**Calculated effective hole mass, minimum direct gap and effective electron mass for crystals that contain silver**

The effective hole mass, minimum direct gap and effective electron mass of 10 crystals that contain silver follow. They were calculated with Quantum ESPRESSO, using PBEsol.

```
crystal             hole mass (mₑ)  minimum direct gap (eV)  electron mass (mₑ)
AgAuS (Cmcm)                 0.109                    0.337                 0.1
Mg2Ag2CS (P4mm)              0.274                    0.356                 0.1
SrAg2S2 (P-3m1)              0.317                    0.731                 0.1
AgI (zinc blende)            0.357                    1.195                 0.2
NaAgCl2 (P-3m1)              1.312                    1.479                 0.4
KAgO (I4/mmm)                3.059                    1.688                 0.5
YAgS2 (P3m1)                 0.558                    2.059                 0.8
Cs2AgBiIBr5 (I4mm)           0.328                    2.065                 0.3
Ag3AsO3 (R3c)                1.180                    2.148                 1.1
Na3AgS2 (Ibam)               1.248                    2.525                 0.4
```

There is a positive tendency. Where the effective electron mass is larger, the minimum direct gap is mostly larger too. Compare YAgS2 and Na3AgS2. The effective electron mass of YAgS2 is larger: 0.8 mₑ against 0.4 mₑ. But its minimum direct gap is smaller: 2.059 eV against 2.525 eV.